Below are the mean nearest-neighbour distance and band gap for 13 single layers that contain tellurium. All values were calculated with rSCAN using GPAW 26.7.0.

| crystal | mean nearest-neighbour distance (Å) | band gap (eV) |
|---|---|---|
| TiTe2 | 2.77 | 0.000 |
| CoCuTeSe | 2.43 | 0.000 |
| NbTeSe | 2.67 | 0.000 |
| GePbTeC | 2.27 | 0.000 |
| NbTe2 | 2.80 | 0.000 |
| ReTeSe | 2.57 | 0.000 |
| MoTeS | 2.52 | 1.029 |
| Mo3Te3SeS2 | 2.53 | 1.160 |
| Bi2Te3 | 3.11 | 1.211 |
| CdSnTe2 | 2.83 | 1.265 |
| Mo3Te3Se2S | 2.54 | 1.284 |
| GaInTe2 | 2.69 | 1.663 |
| GaTe | 2.55 | 1.775 |

No clear connection between band gap and mean nearest-neighbour distance appears among the crystals listed.